**Crystals of space group Amm2 that contain oxygen: formation energy and band gap**

We calculated the formation energy and band gap of 20 crystals of space group Amm2 that contain oxygen. The method was PBEsol, and the program was GPAW. The mean atomic mass is derived from the formula of each crystal. It is not an output of the calculations.

```
crystal	formation energy (eV/atom)	mean atomic mass (u)	band gap (eV)
Mg2SeSO8	-1.742	23.97	3.63
MgV2ZnO6	-2.250	28.76	0.80
NiAgO4	-0.045	38.43	0.00
Ca2ZrSnO6	-2.747	38.61	3.25
Zr2NbSnO8	-2.789	43.50	0.00
Zr2HfVO8	-3.133	44.99	0.00
Zr2HfGeO8	-2.972	46.80	2.55
Ca4SbPO	-1.679	47.01	0.98
WGeO5	-1.767	48.07	0.00
Zr2AlTlO6	-2.642	50.98	2.67
W3MoO12	-2.128	52.47	0.30
CaZr2PbO6	-2.929	52.57	3.17
KHf2TiO6	-2.874	53.99	0.00
WSnO5	-1.832	54.65	0.00
MnAlBi2O6	-1.748	59.59	0.00
PbTiO3	-2.359	60.61	1.83
Cu4Hg2GeSnO8	-0.728	60.92	0.00
Ca8Bi3AsO2	-1.609	75.32	0.90
Ca8Bi3SbO2	-1.596	78.67	0.79
HfSnPb2O6	-2.015	80.76	2.29
```

3 crystals in the table contain lead. Their mean band gap is 2.43 eV. The remaining crystals average 0.93 eV. Band gap and formation energy show no clear relation in this table.